The values in the following table, the maximum gap near the Fermi level and substitution energy of 8 point defects in crystals that contain lithium, were obtained from PBEsol calculations in Quantum ESPRESSO 7.5.

```
crystal	crystal structure	defect	max. gap near the Fermi level (eV)	substitution energy (eV)
LiF	rock salt	Na-doped, cell of 32 atoms	8.68	1.033
Li2SiO3	Cmc2_1	Al-doped, cell of 36 atoms	5.02	2.837
LiAlO2	R-3m	F-doped, −0.75% biaxial strain in the (0001) plane, cell of 28 atoms	4.83	3.822
LiGaO2	R-3m	F-doped, cell of 28 atoms	3.43	1.612
Li2WSnO6	R3	Cd-doped, cell of 40 atoms	2.60	3.404
LiH2N	I-4	Cd-doped, cell of 32 atoms	2.43	3.169
LiCl	rock salt	Pt-doped, cell of 32 atoms	1.60	5.746
LiMgVO4	Cmcm	Pt-doped, cell of 28 atoms	1.53	5.937
```

Crystals with a larger maximum gap near the Fermi level tend to have a lower substitution energy. Not every pair fits, however. Compared with Cd-doped LiH2N, F-doped LiAlO2 has the larger maximum gap near the Fermi level, 4.83 eV against 2.43 eV, and still its substitution energy of 3.822 eV is higher than the 3.169 eV of Cd-doped LiH2N. The largest maximum gap near the Fermi level belongs to Na-doped LiF (8.68 eV) and the smallest to Pt-doped LiMgVO4 (1.53 eV).

The defect energies are for neutral defects, with atoms exchanged with the pure elements.